### Table of net spin moment per atom and mean nearest-neighbour distance for sheets that contain chromium

Below are net spin moment per atom and mean nearest-neighbour distance of 19 sheets that contain chromium. All values were calculated with PBE in the unnamed code.

```
crystal,net moment per atom (μB),mean nearest-neighbour distance (Å)
CrClO,1.00,2.11
CrInFe2Cl4O4,0.96,2.12
VCr3Cl4O4,0.92,2.10
Cr2InFeBr4O4,0.89,2.20
Cr2InFeI4O4,0.89,2.28
Cr2InFeCl4O4,0.89,2.15
Cr2InFeO4F4,0.88,2.01
VCrCl2O2,0.83,2.10
CrTe2,0.81,2.70
Cr3InCl4O4,0.75,2.14
V3CrCl4O4,0.75,2.10
CrSe2,0.72,2.49
CrS2,0.68,2.35
Cr4Si2GeSnSe12,0.60,2.42
Cr2SiSnSe6,0.60,2.45
Cr2SiGeSe6,0.60,2.39
Cr3PtSe8,0.57,2.50
CrPtSe4,0.39,2.52
CrPt3Se8,0.19,2.52
```

CrTe2 has the largest mean nearest-neighbour distance at 2.70 Å. Cr2InFeO4F4 has the smallest mean nearest-neighbour distance at 2.01 Å. A larger net spin moment per atom generally goes with a smaller mean nearest-neighbour distance here, though not in every case. One exception: the net spin moment per atom of CrTe2 is larger than that of Cr4Si2GeSnSe12, 0.81 μB against 0.60 μB, yet its mean nearest-neighbour distance, 2.70 Å, is larger than 2.42 Å.